Mean nearest-neighbour distance and density of crystals that contain tungsten

Logged here are 12 crystals that contain tungsten with their mean nearest-neighbour distance and density, computed at the LDA+U level using VASP. Not all of these crystals need exist outside calculations. Some are purely hypothetical, and these results say nothing about whether they can be made.

```
crystal           mean nearest-neighbour distance (Å)  density (g/cm³)
WSiO5 (I4mm)                                    1.708             4.74
W2MoO9 (Cmmm)                                   1.890             5.68
WTeO6 (P4mm)                                    1.865             6.29
WO2 (P4_2/mnm)                                  1.958            11.05
TiWO5 (I4mm)                                    1.845             4.26
Cu2WSe2S2 (Fmm2)                                2.266             6.03
HfWO5 (I4mm)                                    1.860             5.55
YbZrWO6 (P4mm)                                  1.975             7.61
YbWSnO6 (P4mm)                                  1.971             8.09
WMo2O9 (Cmmm)                                   1.886             4.90
YbTiWO6 (P4mm)                                  1.938             7.49
WO3 (P6/mmm)                                    1.898             6.46
```

For mean nearest-neighbour distance, the extremes are Cu2WSe2S2 at 2.266 Å and WSiO5 at 1.708 Å, the former being the largest and the latter the smallest in the set. On the whole, crystals with a higher density also have a larger mean nearest-neighbour distance. The tendency is not without exceptions. WO2 goes against this: its density is higher than that of Cu2WSe2S2 (11.05 g/cm³ against 6.03 g/cm³), yet its mean nearest-neighbour distance is smaller (1.958 Å against 2.266 Å).